For 10 crystals that contain germanium, the following table gives the elastic constant C44 and elastic constant C33. All values were calculated with SevenNet-0, using SevenNet.

\begin{tabular}{lrr}
\hline
crystal & C44 (GPa) & C33 (GPa) \\
\hline
Ir3Ge (I4/mcm) & 54 & 355.23 \\
Ge2SnN4 (R3m) & 78 & 337.97 \\
ZrHfGe2O6 (P4/mmm) & 23 & 325.78 \\
Mn3ZnGe2 (P6/mmm) & 52 & 249.78 \\
Ti3Co3Si2Ge (P-6) & 67 & 229.54 \\
Mn2Al2SiGe (P4/nmm) & 8 & 221.52 \\
Si3GeSn2C4 (P3m1) & 10 & 144.35 \\
SiGe (wurtzite) & 30 & 142.40 \\
Al2GeSe (I-42d) & 20 & 57.79 \\
SrGeTeSe6 (P312) & 6 & 32.50 \\
\hline
\end{tabular}

By and large, elastic constant C44 and elastic constant C33 rise together in this table, with a higher elastic constant C44 usually meaning a higher elastic constant C33. An exception is Ti3Co3Si2Ge: its elastic constant C44 is higher than that of ZrHfGe2O6 (67 GPa against 23 GPa), yet its elastic constant C33 is lower (229.54 GPa against 325.78 GPa). SiGe and Mn2Al2SiGe also run against the tendency. Although the elastic constant C44 of SiGe is higher (30 GPa, compared with 8 GPa for Mn2Al2SiGe), its elastic constant C33 is lower, at 142.40 GPa as opposed to 221.52 GPa.